**Point defects in crystals that contain silicon, substitution energy and density of states near the Fermi level**

This page lists the substitution energy and density of states near the Fermi level of 9 point defects in crystals that contain silicon. I calculated all values with PBEsol in VASP.

\begin{tabular}{lrrrr}
\hline
crystal & crystal structure & defect & substitution energy (eV) & DOS within 0.4 eV of the Fermi level (states/eV per atom) \\
\hline
CaSi2 & R-3m & Y-doped, cell of 36 atoms & -0.331 & 0.31 \\
YAlRu3Si & P-6m2 & Sc-doped, cell of 36 atoms & 0.694 & 0.93 \\
Pd2Pt2SiGe & Cm & Zn-doped, cell of 36 atoms & 1.282 & 0.36 \\
Si3GeC2 & Cm & Al-doped, cell of 24 atoms & -0.206 & 0.11 \\
WSi2 & I4/mmm & Ti-doped, cell of 27 atoms & -0.424 & 0.21 \\
Ni2PtIrSi4 & Pm & Ag-doped, cell of 32 atoms & 1.899 & 0.28 \\
PdPtSi2 & P2\_1/m & Fe-doped, −3\% biaxial strain in the (010) plane, cell of 32 atoms & -0.088 & 0.24 \\
Si3C & R3m & As-doped, cell of 28 atoms & 1.327 & 0.17 \\
Hf2TiVSi4 & Pm & W-doped, cell of 32 atoms & 0.693 & 0.49 \\
\hline
\end{tabular}

Knowing the substitution energy of a crystal here tells you little about its density of states near the Fermi level. Substitution energy ranges from -0.424 eV for Ti-doped WSi2 up to 1.899 eV for Ag-doped Ni2PtIrSi4. The defect energies assume neutral defects and atoms taken from or given to the pure elements.